Films with (11-20) faces: ionisation energy and band gap

The table below gives the ionisation energy and band gap of 11 films with (11-20) faces. All values come from revPBE calculations carried out in GPAW. The geometries rest on PBE, with which we relax each crystal before the calculations reported here.

```
crystal            crystal structure   film  ionisation energy (eV)  band gap (eV)
Zr2Rh2BiSb(11-20)                R3m  9.0 Å                    3.86          0.242
Si3GeSn2C4(11-20)               P3m1  3.4 Å                    4.48          0.871
GaAlSb2(11-20)                   R3m  8.8 Å                    4.48          0.809
NaBiSeS(11-20)                   R3m  4.1 Å                    4.83          2.151
InBP2(11-20)                     R3m  7.4 Å                    4.90          0.616
GaInAsP(11-20)                   R3m  8.3 Å                    5.07          1.282
AlInAsP(11-20)                   R3m  4.1 Å                    5.50          2.000
MgZnO2(11-20)                   P3m1  8.2 Å                    5.58          2.175
GaInP2(11-20)                   P3m1  4.0 Å                    5.60          1.992
KNaCl2(11-20)                   R-3m  8.5 Å                    5.91          4.390
CaClF(11-20)                P6_3/mmc  5.9 Å                    6.59          4.932
```

- Among these crystals, CaClF(11-20) has the highest ionisation energy, 6.59 eV, and Zr2Rh2BiSb(11-20) the lowest, 3.86 eV.
- The band gap and the ionisation energy largely move together: where the band gap is larger, the ionisation energy is usually higher too.
- Si3GeSn2C4(11-20) and InBP2(11-20) depart from the trend. With a band gap of 0.871 eV, Si3GeSn2C4(11-20) exceeds InBP2(11-20) (0.616 eV), yet the ionisation energy of Si3GeSn2C4(11-20), 4.48 eV, is lower than that of InBP2(11-20), 4.90 eV.
- Another exception involves NaBiSeS(11-20) and GaInAsP(11-20). Although NaBiSeS(11-20) has the larger band gap of the two, 2.151 eV compared with 1.282 eV, its ionisation energy (4.83 eV) is lower than that of GaInAsP(11-20) (5.07 eV).